# Calculated formation energy and density of crystals that contain selenium

Here we look at 14 crystals that contain selenium. Their formation energy and density, as listed below, are results of calculations with PET-MAD-S 1.6, performed in UPET.

| crystal | structure | formation energy (eV/atom) | density (g/cm³) |
|---|---|---|---|
| YHSe | P-6m2 | −1.6493 | 5.6 |
| Cd2SeS | Pm | −0.7948 | 5.2 |
| Li2GePbSe4 | I-4 | −0.7725 | 4.5 |
| Zn4AlGaAg2Se8 | Amm2 | −0.7458 | 5.3 |
| Zn5CdTe3Se3 | P31m | −0.7008 | 5.5 |
| Zn6Te4SeS | C2 | −0.6801 | 5.4 |
| Ta2Se8I | I422 | −0.6212 | 6.1 |
| Cd4Te3Se | P-4m2 | −0.6188 | 5.6 |
| Sn2Pb2SeS3 | R3m | −0.5565 | 6.5 |
| SnPbSeS | R3m | −0.5501 | 6.7 |
| Tl3AsSe3 | R3m | −0.3914 | 7.2 |
| Hg4Te3Se | P-43m | −0.2170 | 7.7 |
| Ge3SnSe4 | C2/m | −0.2017 | 5.7 |
| TeSe | I4/mmm | 0.1056 | 6.3 |

The table suggests a connection between formation energy and density. Crystals with a higher formation energy usually show a higher density as well. The trend does not hold for Zn4AlGaAg2Se8 and YHSe. Although the formation energy of Zn4AlGaAg2Se8 is higher (−0.7458 eV/atom compared with −1.6493 eV/atom), its density of 5.3 g/cm³ is lower than the 5.6 g/cm³ of YHSe.